The table below lists the longitudinal speed of sound and Debye temperature of 7 crystals of space group I-4m2. I calculated all values with PBE in GPAW 26.7.0.

```
crystal   longitudinal speed of sound (km/s)  elastic Debye temperature (K)
Cd2HgTe3                                2.93                            148
AlIn2Sb3                                3.68                            213
AlIn2As3                                4.40                            271
AlGa2As3                                5.08                            340
AlIn2P3                                 5.39                            344
AlIn2N3                                 6.32                            468
LuScP2O8                                6.90                            556
```

The Debye temperature ranges from 148 K for Cd2HgTe3 to 556 K for LuScP2O8. If I rank the crystals by longitudinal speed of sound and then by Debye temperature, I get the same list both times.